# Calculated mean nearest-neighbour distance and formation energy for crystals of space group R-3m

Using VASP 6.6.1 with PBEsol, I calculated the mean nearest-neighbour distance and formation energy of 13 crystals of space group R-3m, as listed below.

\begin{tabular}{lrr}
\hline
crystal & mean nearest-neighbour distance (Å) & formation energy (eV/atom) \\
\hline
RbLaSe2 & 3.115 & -1.78 \\
K3Au3Sb2 & 3.020 & -0.42 \\
AgAu & 2.867 & -0.05 \\
Zn4CdAu2Ir & 2.626 & -0.12 \\
Zn4As3 & 2.557 & 0.11 \\
AlCo2Rh & 2.492 & -0.07 \\
Fe6GeAs & 2.417 & -0.13 \\
K2Na3F5 & 2.414 & -2.69 \\
Mn3Fe2Co3 & 2.408 & 0.11 \\
Hf4TiC5 & 2.267 & -0.98 \\
AlCo3SnS2 & 2.256 & -0.50 \\
AuPO2 & 2.068 & -0.37 \\
Li4Co3NiO8 & 1.953 & -1.53 \\
\hline
\end{tabular}

In terms of mean nearest-neighbour distance, RbLaSe2 was at the top with 3.115 Å and Li4Co3NiO8 at the bottom with 1.953 Å. Plotting the mean nearest-neighbour distance against the formation energy for these crystals gave no clear pattern.